**Calculated elastic constant C33, transverse speed of sound and Young's modulus of crystals of space group P4/nmm**

Below are the elastic constant C33, transverse speed of sound and Young's modulus of 8 crystals of space group P4/nmm. None of these numbers comes from experiment. They were all calculated in UPET at the PET-OMAD-S level.

| crystal | C33 (GPa) | transverse speed of sound (km/s) | Young's modulus (GPa) |
|---|---|---|---|
| NaMgSb | 50.6 | 2.101 | 38.64 |
| WMoO6 | 144.7 | 3.799 | 203.21 |
| NaMgBi | 43.5 | 1.662 | 34.54 |
| TaNbC2 | 603.7 | 3.619 | 378.24 |
| CsLiS | 26.3 | 2.037 | 38.19 |
| HfGeTe | 140.5 | 2.377 | 143.23 |
| TiWN | 227.0 | 2.922 | 256.09 |
| NaMgAs | 60.0 | 2.506 | 46.93 |

Which crystal has the highest elastic constant C33? It is TaNbC2, at 603.7 GPa. The lowest belongs to CsLiS, at 26.3 GPa. There is a trend here. As the elastic constant C33 goes up, the Young's modulus tends to go up too. Expect some exceptions.

Here is a case that breaks the rule. NaMgBi has an elastic constant C33 of 43.5 GPa, CsLiS one of 26.3 GPa. So the elastic constant C33 is higher for NaMgBi. Its Young's modulus is 34.54 GPa, though, and that is lower than 38.19 GPa for CsLiS. Split the table in two. The 3 crystals that contain sodium have a mean elastic constant C33 of 51.4 GPa. The others have a mean of 228.4 GPa.